### Computed outward shift of the neighbours and maximum shift of a host atom of selected point defects in crystals that contain molybdenum

Using PET-OMat-S in UPET 0.3.1, I worked out the outward shift of the neighbours and maximum shift of a host atom for 8 point defects in crystals that contain molybdenum, and these calculated values make up the table below.

\begin{tabular}{lrrrr}
\hline
crystal & crystal structure & defect & mean outward shift of neighbours (Å) & max. shift of a host atom (Å) \\
\hline
TiTaAl12Mo2 & I4/mmm & Mo vacancy, cell of 31 atoms & -0.034 & 0.11 \\
TaWMoP3 & P3m1 & W vacancy, cell of 23 atoms & -0.053 & 0.06 \\
Ag3Ir3W4Mo2 & Pm & Ag-on-Ir antisite (next to 2 Ag, 2 Ir, 4 Mo and 4 W), cell of 24 atoms & 0.031 & 0.06 \\
WMo2Se6 & – & Se-on-Mo antisite (site 1 of 2), sheet, cell of 27 atoms & 0.129 & 0.20 \\
WMoN2 & P3m1 & Mo vacancy, cell of 35 atoms & 0.044 & 0.11 \\
Li12WMoN8 & P-4m2 & N vacancy (next to 6 Li and 1 Mo), cell of 43 atoms & 0.107 & 0.16 \\
W2MoS6 & – & S vacancy (next to 3 W), sheet, cell of 26 atoms & -0.003 & 0.07 \\
Mo4Te6SeS & – & Te-on-Mo antisite (next to 2 Mo, 1 Se and 5 Te), sheet, cell of 24 atoms & 0.212 & 1.11 \\
\hline
\end{tabular}

Looking at the outward shift of the neighbours, the two ends of the range are the Te-on-Mo antisite in Mo4Te6SeS at 0.212 Å and the W vacancy in TaWMoP3 at -0.053 Å. Broadly speaking, the maximum shift of a host atom and the outward shift of the neighbours rise together, though there are some exceptions. One exception concerns the Mo vacancy in TiTaAl12Mo2 and the Ag-on-Ir antisite in Ag3Ir3W4Mo2. The maximum shift of a host atom is larger for the Mo vacancy in TiTaAl12Mo2 (0.11 Å) than for the Ag-on-Ir antisite in Ag3Ir3W4Mo2 (0.06 Å), while the outward shift of the neighbours of the Mo vacancy in TiTaAl12Mo2, at -0.034 Å, is smaller than that of the Ag-on-Ir antisite in Ag3Ir3W4Mo2, at 0.031 Å.